Calculations with HSE06 in VASP supplied the band gaps shown here for 6 crystals of space group Pmmn. Prior to these calculations, rev-vdW-DF2 was used to relax the structures. Unlike the other columns, the mean atomic mass comes directly from the formula, not from calculation.

| crystal | band gap (eV) | mean atomic mass (u) |
|---|---|---|
| CrClO | 3.26 | 34.5 |
| CrSBr | 1.76 | 54.7 |
| AlClO | 7.22 | 26.1 |
| SrBeF4 | 9.52 | 28.8 |
| GaSBr | 2.37 | 60.6 |
| WMoTe4 | 1.18 | 131.7 |

In general, a larger band gap goes with a lower mean atomic mass in this table. Consider SrBeF4 and AlClO. Although the band gap of SrBeF4 is larger (9.52 eV against 7.22 eV), its mean atomic mass is higher: 28.8 u against 26.1 u.